## Table of band gap and volume per atom for crystals of space group I4_1/a

The table below lists 13 crystals of space group I4_1/a. For each crystal it gives the band gap and volume per atom. All values were calculated with r2SCAN in VASP.

| crystal | band gap (eV) | volume per atom (Å³) |
|---|---|---|
| In4Au | 0.00 | 24.7 |
| KIO4 | 3.13 | 17.1 |
| KTcO4 | 3.74 | 16.7 |
| BaAu2O4 | 1.78 | 15.4 |
| Li4PH | 1.56 | 14.2 |
| SrAu2O4 | 1.88 | 14.1 |
| YVO4 | 3.12 | 11.8 |
| Mn2ZnO4 | 0.54 | 10.7 |
| ZrGeO4 | 4.49 | 10.6 |
| HfTiO4 | 3.59 | 10.5 |
| ZrSiO4 | 4.74 | 9.9 |
| HfV2H4 | 0.00 | 8.1 |
| TiV2H4 | 0.00 | 7.5 |

Next, compare the band gap with the volume per atom. In this table, the two show no clear relation. The volume per atom is largest for In4Au. Its value is 24.7 Å³. The volume per atom is smallest for TiV2H4. Its value is 7.5 Å³.